Below are 13 films that contain tellurium. Their surface energy and band gap were calculated using PBE as implemented in VASP.

\begin{tabular}{lrrrr}
\hline
crystal & crystal structure & film & surface energy (J/m²) & band gap (eV) \\
\hline
Mg4Te3Se(11-20) & P3m1 & 4.5 Å & 0.26 & 2.929 \\
Cd5Te4Se(11-20) & R3m & 4.6 Å & 0.16 & 1.913 \\
Zn3Cd2Te3Se2(11-20) & R3m & 6.6 Å & 0.22 & 1.565 \\
Ga2SiTe(11-20) & P3m1 & 4.1 Å & 0.37 & 1.425 \\
Zn5TeS4(100) & I-4m2 & 6.0 Å & 0.37 & 1.340 \\
Te5Se(100) & P2 & 5.8 Å & 0.32 & 0.601 \\
NaBiTeSe(11-20) & R3m & 6.5 Å & 0.47 & 0.594 \\
ReMoTe2S2(110) & Imm2 & 15.3 Å & 0.41 & 0.000 \\
Zr3Te2S(10-10) & R32 & 5.5 Å & 0.87 & 0.000 \\
Nb3Te4(0001) & P6\_3/m & 7.3 Å & 0.77 & 0.000 \\
Pb3Te2Se(11-20) & P-3m1 & 6.8 Å & 0.43 & 0.000 \\
ZrTe(100) & Pnma & 7.4 Å & 0.97 & 0.000 \\
PdTe2(10-10) & CdI2 type & 7.1 Å & 0.27 & 0.000 \\
\hline
\end{tabular}

ZrTe(100) has the highest surface energy in the table (0.97 J/m²), and Cd5Te4Se(11-20) the lowest surface energy (0.16 J/m²). In most cases a crystal with a larger band gap has a lower surface energy. The tendency does not hold for NaBiTeSe(11-20) against PdTe2(10-10): the band gap is larger for NaBiTeSe(11-20) (0.594 eV against 0.000 eV), whereas its surface energy is higher (0.47 J/m² against 0.27 J/m²). Splitting the table, the 6 crystals that contain selenium give a mean surface energy of 0.31 J/m², the remainder 0.58 J/m².